## Calculated defect formation energy and maximum shift of a host atom for point defects in crystals that contain zirconium

The defect formation energy and maximum shift of a host atom of 12 point defects in crystals that contain zirconium are given in the table. All of them were obtained from calculations with r2SCAN in VASP.

```
crystal     crystal structure                                               defect  defect formation energy (eV)  max. shift of a host atom (Å)
ZrPtSi2                Pmc2_1                         Pt vacancy, cell of 31 atoms                         2.402                            0.2
CaLi2ZrAs4               P4mm                  As-on-Li antisite, cell of 32 atoms                         1.604                            0.1
ZrPd3              Cu3Au type                  Pd-on-Zr antisite, cell of 32 atoms                        -1.304                            0.0
Zr3TiN4                 Pm-3m                         Ti vacancy, cell of 31 atoms                         1.879                            0.1
ZrPtSi                   Pnma                  Pt-on-Zr antisite, cell of 24 atoms                         2.762                            0.1
BaZr2PbO6                I4mm                    Ba interstitial, cell of 31 atoms                         5.990                            1.4
Zr2HfTiO8                 I-4                    Ti interstitial, cell of 25 atoms                         1.601                            0.2
Zr3N4                   I-43d                     F interstitial, cell of 29 atoms                         1.015                            2.2
ZrAg                     R-3m                         Zr vacancy, cell of 31 atoms                         1.196                            0.6
ZrRuP                   P-62m                   P-on-Ru antisite, cell of 27 atoms                         1.309                            0.3
ZrHfC2                 P4/mmm  C vacancy (next to 4 Hf and 2 Zr), cell of 31 atoms                         1.629                            0.1
ZrSiO4                 I4_1/a                  Si-on-Zr antisite, cell of 24 atoms                         6.826                            0.4
```

The maximum shift of a host atom does not follow the defect formation energy in any obvious way in this set. The maximum shift of a host atom ranges from 0.0 Å for the Pd-on-Zr antisite in ZrPd3 up to 2.2 Å for the F interstitial in Zr3N4. These are neutral defects, with energies given for exchange of atoms with the pure elements.